Crystals of space group P-6m2 and their densities

Calculations with PBE in VASP gave the densities of 14 crystals of space group P-6m2. The table shows the results. The formula alone gives the mean atomic mass. No calculation is needed for it.

```
crystal   density (g/cm³)  mean atomic mass (u)
ZrTa3N4              12.7                    86
Ag3B                  9.1                    84
Ta2PbO3               7.1                   103
Bi2S3                 6.2                   103
GaSnAs                6.1                    88
Ga6GeTe               5.7                    77
NaRhTe                5.7                    84
Be3CdO4               4.9                    25
Y5F                   4.6                    77
Li4TmGe               4.1                    45
Si4N5                 3.6                    20
Li2Mo3Sb              3.2                    71
Al3P2                 2.6                    29
Al2H5                 1.2                     8
```

Crystals with a higher mean atomic mass mostly have a higher density as well. Li2Mo3Sb and Be3CdO4 go against this trend. Li2Mo3Sb has the higher mean atomic mass of the two, 71 u against 25 u. Yet its density is lower: 3.2 g/cm³ against 4.9 g/cm³. Li2Mo3Sb is less dense than Be3CdO4, although its atoms are heavier. The reason is that they take up more room: 36.7 Å³ per atom against 8.6 Å³. The lowest density belongs to Al2H5 (1.2 g/cm³). The highest belongs to ZrTa3N4 (12.7 g/cm³).

With PBE, volumes tend to be slightly too large. The densities are then slightly too low.